## Net spin moment per atom and volume per atom in crystals that contain lithium, computed values

For 11 crystals that contain lithium, net spin moment per atom and volume per atom were computed using PBE+U in VASP, and the results are collected below. Mean atomic masses come from the formulas, not from the calculations.

```
crystal      structure  mean atomic mass (u)  net moment per atom (μB)  volume per atom (Å³)
Li4Mn3ZnO8        C2/m                    24                      0.69                  9.37
Li4TiFe3O8        C2/m                    23                      0.38                  9.46
Li2ZrFeF8          I-4                    26                      0.33                 11.09
Na2Li4Cr2O7         C2                    19                      0.27                  9.88
LiV3CuO7        P2_1/m                    28                      0.25                 11.17
Li2CrSiO5       Pmn2_1                    19                      0.22                 10.20
LiCoMo2O8         C2/c                    32                      0.00                 11.06
Li2NbCo3O8      P6_3mc                    29                      0.00                  9.65
Li6VCuF12          R-3                    19                      0.00                 10.99
Li3Ni4O4F3      I4/mmm                    27                      0.00                  9.02
Li6V2O7           C2/m                    17                      0.00                  9.08
```

Here the mean atomic mass gives no useful hint about the net spin moment per atom.